# On the band gap and mean nearest-neighbour distance of crystals that contain fluorine

Here I collect 12 crystals that contain fluorine together with their band gap and mean nearest-neighbour distance. All values come from my own PBE calculations in VASP.

```
crystal    structure  band gap (eV)  mean nearest-neighbour distance (Å)
SrCaF4        P4/mmm            6.8                                2.437
LaF3          P6_3/m            6.4                                2.429
SrF2          rutile            6.3                                2.436
SnF2        fluorite            3.3                                2.552
SnF2          rutile            2.7                                2.404
TaInN2F2       P-4m2            1.3                                2.098
CoNiF4          Cmmm            0.5                                2.025
LuSbPNF2        Pmm2            0.0                                2.180
K2PdF4        I4/mmm            0.0                                2.269
BaLiGaF6       P-31m            0.0                                2.051
Cs2CdMoF6      Fm-3m            0.0                                2.398
LiCuF2        P4/mmm            0.0                                2.059
```

Broadly, I see mean nearest-neighbour distance and band gap rising and falling together here, in the sense that a larger mean nearest-neighbour distance tends to come with a larger band gap. Not every pair fits. For LuSbPNF2 and CoNiF4 the mean nearest-neighbour distance is 2.180 Å and 2.025 Å, the band gap 0.0 eV and 0.5 eV, so LuSbPNF2 has the smaller band gap in spite of its larger mean nearest-neighbour distance. Likewise, Cs2CdMoF6 has a larger mean nearest-neighbour distance than TaInN2F2, at 2.398 Å compared with 2.098 Å, while its band gap, 0.0 eV, is smaller than that of TaInN2F2, which is 1.3 eV.